# Calculated density of states near the Fermi level and mean nearest-neighbour distance of single layers

For each of 6 single layers, the table gives the density of states near the Fermi level and mean nearest-neighbour distance as calculated with PBE in GPAW 26.7.0.

\begin{tabular}{lrr}
\hline
crystal & DOS within 0.2 eV of the Fermi level (states/eV per atom) & mean nearest-neighbour distance (Å) \\
\hline
WBrN & 0.6 & 2.25 \\
AlGaCdS4 & 0.3 & 2.39 \\
NbW2Se3S3 & 0.4 & 2.46 \\
LiGaSeS & 1.3 & 2.47 \\
ScNb2InSe4S4 & 0.2 & 2.51 \\
ReTe2 & 0.7 & 2.70 \\
\hline
\end{tabular}

There is no evident connection here between density of states near the Fermi level and mean nearest-neighbour distance. The values of mean nearest-neighbour distance span the interval between WBrN, with 2.25 Å, and ReTe2, with 2.70 Å.